### Calculated band gaps of crystals that contain sodium

Listed here are band gaps for 8 crystals that contain sodium. They were obtained from calculations with VASP 6.6.1 at the RPBE+U level. The calculations were performed on structures previously relaxed with PBE. Mean atomic masses in the table are derived from the formulae, not from the calculations.

```
crystal    structure  band gap (eV)  mean atomic mass (u)
NaLiH2S2        Pccm          3.668                  16.0
Na3PO4         I-42m          4.069                  20.5
KNaH2S2         Pccm          3.250                  21.4
Na3VO4         I-42m          4.250                  23.0
NaCuH2S2        Pccm          2.388                  25.4
Na2TiNiO4       P2/m          2.243                  27.1
NaAgH2S2        Pccm          2.100                  32.8
Na3BiO4        I-42m          1.643                  42.7
```

Na3VO4 has the largest band gap in this set (4.250 eV). The smallest value is that of Na3BiO4 (1.643 eV). A larger band gap mostly goes with a lower mean atomic mass in this set. A counterexample is Na3VO4 against NaLiH2S2: its band gap is larger (4.250 eV against 3.668 eV), but its mean atomic mass of 23.0 u is higher than the 16.0 u of NaLiH2S2.